**Band gap, ionisation energy, electron affinity and mean nearest-neighbour distance computed for films with (010) faces that contain sulfur**

12 films with (010) faces that contain sulfur were calculated with PBEsol in the unnamed code. The table gives their band gap, ionisation energy, electron affinity and mean nearest-neighbour distance.

| crystal | crystal structure | film | band gap (eV) | ionisation energy (eV) | electron affinity (eV) | mean nearest-neighbour distance (Å) |
|---|---|---|---|---|---|---|
| ZnCd2Hg3Te3S3(010) | Cm | 19.5 Å | 0.17 | 5.18 | 5.007 | 2.509 |
| Ge3Sn3Te3SeS2(010) | Cm | 18.6 Å | 0.50 | 4.60 | 4.101 | 2.666 |
| Pb7Se2S5(010) | C2/m | 8.5 Å | 0.51 | 4.43 | 3.928 | 2.739 |
| Pb5Te2Se2S(010) | R3m | 6.6 Å | 0.51 | 4.58 | 4.068 | 2.798 |
| Sc2TeS2(010) | Immm | 12.6 Å | 0.89 | 5.30 | 4.411 | 2.561 |
| SrSnS2(010) | P2_1/c | 11.7 Å | 1.38 | 3.82 | 2.443 | 2.686 |
| YS2(010) | C2/m | 6.4 Å | 1.56 | 4.67 | 3.113 | 2.467 |
| Sn2S3(010) | Pnma | 5.7 Å | 1.58 | 5.91 | 4.327 | 2.439 |
| In3BiS6(010) | P2_1/m | 3.9 Å | 1.81 | 6.14 | 4.337 | 2.455 |
| CdSbS2Br(010) | C2/m | 7.8 Å | 1.83 | 6.12 | 4.287 | 2.543 |
| Li3AlGa2Se3S3(010) | Cm | 11.0 Å | 1.94 | 5.72 | 3.779 | 2.371 |
| BaSrZn2S2O2(010) | Amm2 | 3.9 Å | 2.71 | 5.10 | 2.385 | 2.112 |

Where the band gap is larger, the mean nearest-neighbour distance is usually smaller. The trend breaks for SrSnS2(010) and ZnCd2Hg3Te3S3(010). Although the band gap of SrSnS2(010) is larger, at 1.38 eV against 0.17 eV, its mean nearest-neighbour distance of 2.686 Å is larger than the 2.509 Å of ZnCd2Hg3Te3S3(010). The mean nearest-neighbour distance is largest for Pb5Te2Se2S(010) at 2.798 Å and smallest for BaSrZn2S2O2(010) at 2.112 Å.